# Lattice parameter a and lattice parameter b for a set of crystals of space group Cm that contain molybdenum

The following table collects calculated values of the lattice parameter a and lattice parameter b for 10 crystals of space group Cm that contain molybdenum. Each value was obtained with PBEsol, as implemented in CP2K.

```
crystal      a (Å)   b (Å)
Ru2MoSi4Ge2  12.36  3.3328
Rh5Mo         9.93  2.7195
HfGa2MoO8    12.66  3.8270
WMoSb2P2     12.07  3.2727
W2MoSi4Ge2   12.60  3.2484
HfAl2MoO8    12.28  3.7949
Pt5Mo        10.36  2.7752
Nb2MoSi4Ge2  12.87  3.2820
HfAlGaMoO8   12.54  3.8106
Ru5Mo         9.81  2.7182
```

The table shows a tendency for the lattice parameter a to grow as the lattice parameter b grows. HfAl2MoO8 and W2MoSi4Ge2 run against this tendency. HfAl2MoO8 has the larger lattice parameter b (3.7949 Å against 3.2484 Å), yet its lattice parameter a is smaller (12.28 Å against 12.60 Å).

Whether each of these crystals can actually be made is not shown by such calculations. Some are known only on paper.